Table 1 gives calculated values of minimum direct gap and lattice parameter a for 6 crystals of space group P4_12_12. The calculations used PBEsol and were run in CP2K 2026.2.

| crystal | minimum direct gap (eV) | a (Å) |
|---|---|---|
| LiAlO2 | 4.5 | 5.18 |
| SiO2 | 6.0 | 4.96 |
| TiO2 | 3.2 | 5.91 |
| LiInO2 | 1.7 | 5.74 |
| LiScO2 | 4.2 | 5.58 |
| LiGaO2 | 3.1 | 5.32 |

TiO2 shows the largest lattice parameter a in the table, with 5.91 Å. SiO2 lies at the other end, with 4.96 Å. Crystals with a larger lattice parameter a tend to have a smaller minimum direct gap. One exception concerns TiO2 and LiInO2. Of the two, TiO2 has the larger lattice parameter a, at 5.91 Å compared with 5.74 Å. Its minimum direct gap of 3.2 eV is nevertheless larger than the 1.7 eV found for LiInO2. The series LiAlO2 5.18 Å, LiGaO2 5.32 Å, LiInO2 5.74 Å differs only in one element, taken from successive rows of one group. Along it, the lattice parameter a increases at each step.